## Maximum shift of a host atom, defect formation energy and outward shift of the neighbours of silicon vacancies

I run PET-MAD-S 1.6 calculations in UPET for 17 silicon vacancies, and the table shows the resulting maximum shift of a host atom, defect formation energy and outward shift of the neighbours.

```
crystal    crystal structure                                                           defect  max. shift of a host atom (Å)  defect formation energy (eV)  mean outward shift of neighbours (Å)
SiC                     P3m1                       Si vacancy (site 5 of 5), cell of 39 atoms                            0.2                           7.5                                  0.22
Si6GeSnC6                R3m                       Si vacancy (site 3 of 6), cell of 41 atoms                            0.5                           7.2                                  0.42
SiGeS4                   I-4                                     Si vacancy, cell of 29 atoms                            0.9                           4.0                                 -0.52
ZrVSi                 P4/nmm                                     Si vacancy, cell of 23 atoms                            0.1                           3.8                                 -0.02
Si7Ge3                    Cm                       Si vacancy (site 3 of 7), cell of 29 atoms                            0.3                           3.8                                 -0.25
Si3Ge                   C2/m             Si vacancy (next to 2 Ge and 2 Si), cell of 31 atoms                            0.4                           3.6                                 -0.30
SiGe                    Imm2             Si vacancy (next to 2 Ge and 2 Si), cell of 29 atoms                            0.4                           3.4                                 -0.34
Ti2WMoSi4               Pmm2  Si vacancy (next to 1 Mo, 6 Si, 4 Ti and 1 W), cell of 31 atoms                            0.7                           1.9                                 -0.11
ThOsSi3                 I4mm                       Si vacancy (5-fold site), cell of 24 atoms                            0.2                           1.6                                  0.17
Si4C                     R3m                       Si vacancy (site 8 of 8), cell of 29 atoms                            0.5                           1.6                                 -0.40
SiGeSn2                P-4m2                                     Si vacancy, cell of 31 atoms                            0.4                           1.5                                 -0.36
Si3Sn                   R-3m             Si vacancy (next to 1 Si and 3 Sn), cell of 31 atoms                            0.4                           1.5                                 -0.36
Pd6Si2Ge               P-62m                                     Si vacancy, cell of 26 atoms                            1.7                           1.4                                  0.05
SrSi2                 P4_332                                     Si vacancy, cell of 23 atoms                            0.5                           0.6                                 -0.02
Ba3Si4              P4_2/mnm                       Si vacancy (8-fold site), cell of 27 atoms                            0.2                           0.2                                 -0.15
Si3C                    P3m1                       Si vacancy (site 1 of 9), cell of 35 atoms                            0.5                           0.0                                 -0.43
ThSi2               I4_1/amd                                     Si vacancy, cell of 29 atoms                            0.2                          -0.7                                 -0.15
```

Of all the crystals here, the Si vacancy in SiC comes out with the highest defect formation energy (7.5 eV), while the Si vacancy in ThSi2 has the lowest (-0.7 eV). In this table, the defect formation energy does not follow the outward shift of the neighbours in any clear way. Of the crystals in the table, 4 contain carbon. Their mean defect formation energy is 4.1 eV, against 2.0 eV for the others.

I treat the defects as neutral and take their energies for atoms exchanged with the pure elements.